The following table gathers 17 films that contain selenium, together with their ionisation energy, electron affinity and band gap as calculated at the revTPSS level in VASP. Before these calculations, all structures were relaxed with a different method, PBEsol.

| crystal | crystal structure | film | ionisation energy (eV) | electron affinity (eV) | band gap (eV) |
|---|---|---|---|---|---|
| SnPbSeS(11-20) | R3m | 6.3 Å | 4.190 | 3.9 | 0.331 |
| CdHgTeSe(11-20) | R3m | 8.9 Å | 5.274 | 4.1 | 1.161 |
| Ge5Te2Se2S(010) | Cm | 4.0 Å | 4.943 | 4.0 | 0.959 |
| ZrHfSe2O2(010) | – | 7 Å, Se at the surface | 4.463 | 4.3 | 0.199 |
| Hg2SeS(11-20) | P3m1 | 8.5 Å | 5.567 | 4.6 | 0.985 |
| Zn2TeSe(110) | – | 8 Å, Te at the surface | 5.052 | 3.2 | 1.890 |
| Ba2Mn2Se2OF2(100) | I4/mmm | 4.2 Å | 4.114 | 3.3 | 0.813 |
| Cd2TeSe(11-20) | R3m | 8.9 Å | 5.517 | 4.0 | 1.544 |
| MgHgTeSe(11-20) | P3m1 | 4.4 Å | 5.855 | 3.6 | 2.264 |
| SnPbSe2(11-20) | R-3m | 8.5 Å | 4.539 | 3.7 | 0.862 |
| GePbSeS(100) | Pmn2_1 | 8.1 Å | 4.641 | 3.7 | 0.978 |
| Si5Se2O8(0001) | – | 9 Å, Se at the surface | 6.593 | 3.9 | 2.681 |
| Zn3Cd2Se2S3(11-20) | R3m | 8.0 Å | 6.031 | 3.8 | 2.220 |
| LiInSe2(110) | I-42d | 8.4 Å | 6.090 | 4.0 | 2.103 |
| Sn2TeSe(11-20) | R-3m | 8.7 Å | 4.527 | 4.0 | 0.577 |
| GeSn2Te2Se(11-20) | P3m1 | 4.3 Å | 4.680 | 3.8 | 0.909 |
| Sc2GeTe2Se2(100) | Imm2 | 8.4 Å | 4.461 | 4.0 | 0.417 |

The band gap ranges from 0.199 eV for ZrHfSe2O2(010) up to 2.681 eV for Si5Se2O8(0001). As a rule, though not without exceptions, the crystals whose band gap is larger are also those whose ionisation energy is higher. Contrary to this tendency, Zn2TeSe(110) has a larger band gap than Hg2SeS(11-20) (1.890 eV against 0.985 eV), while its ionisation energy is lower (5.052 eV against 5.567 eV). Likewise, the ionisation energy of Ba2Mn2Se2OF2(100), 4.114 eV, is lower than that of ZrHfSe2O2(010), 4.463 eV, even though the band gap of Ba2Mn2Se2OF2(100) is larger (0.813 eV versus 0.199 eV). Grouping the crystals gives the following means for the band gap: 0.670 eV for the 4 that contain tin, and 1.401 eV for the remainder.